The table below lists maximum atomic spin moment and density of states near the Fermi level for 17 crystals of two elements, calculated with AM05 in VASP. All structures had been relaxed with PBEsol before these calculations. The mean atomic mass is not a calculated result. It follows from the formula.

| crystal | max. spin moment of an atom (μB) | mean atomic mass (u) | DOS within 0.2 eV of the Fermi level (states/eV per atom) |
|---|---|---|---|
| GaFe3 (Cu3Au type) | 2.3 | 59.3 | 0.5 |
| Mn2S3 (R-3c) | 2.1 | 41.2 | 0.6 |
| Mn2Se3 (R-3c) | 2.6 | 69.4 | 0.6 |
| Mn2Te3 (R-3c) | 2.6 | 98.5 | 0.8 |
| FeCo (CsCl type) | 2.7 | 57.4 | 0.8 |
| CoCu (CsCl type) | 1.4 | 61.2 | 0.9 |
| FeCo (Pmm2) | 2.6 | 57.4 | 1.0 |
| CoCu (Amm2) | 1.5 | 61.2 | 1.0 |
| Fe2Ge (P6_3/mmc) | 2.3 | 61.4 | 1.0 |
| Co3Pt2 (P-3m1) | 1.8 | 113.4 | 1.0 |
| Co7Cu (C2/m) | 1.6 | 59.5 | 1.1 |
| Co3Ir (Pmm2) | 1.7 | 92.3 | 1.2 |
| TiCo3 (Cu3Au type) | 1.0 | 56.2 | 1.3 |
| HfCo2 (cubic Laves) | 0.3 | 98.8 | 1.3 |
| CoRu (Pm) | 1.4 | 80.0 | 1.4 |
| CoRh (Amm2) | 1.7 | 80.9 | 1.5 |
| TiCu (CsCl type) | 0.5 | 55.7 | 1.9 |

In most pairs of crystals, the one with the higher density of states near the Fermi level has the smaller maximum atomic spin moment. FeCo (Pmm2) and Mn2S3 run against this tendency. FeCo (Pmm2) has the higher density of states near the Fermi level, 1.0 states/eV per atom against 0.6 states/eV per atom, yet its maximum atomic spin moment is larger: 2.6 μB against 2.1 μB. Mean maximum atomic spin moment is 2.5 μB for the 4 crystals that contain iron and 1.6 μB for the rest. Of all entries, FeCo (CsCl type) shows the largest maximum atomic spin moment and HfCo2 the smallest: 2.7 μB against 0.3 μB.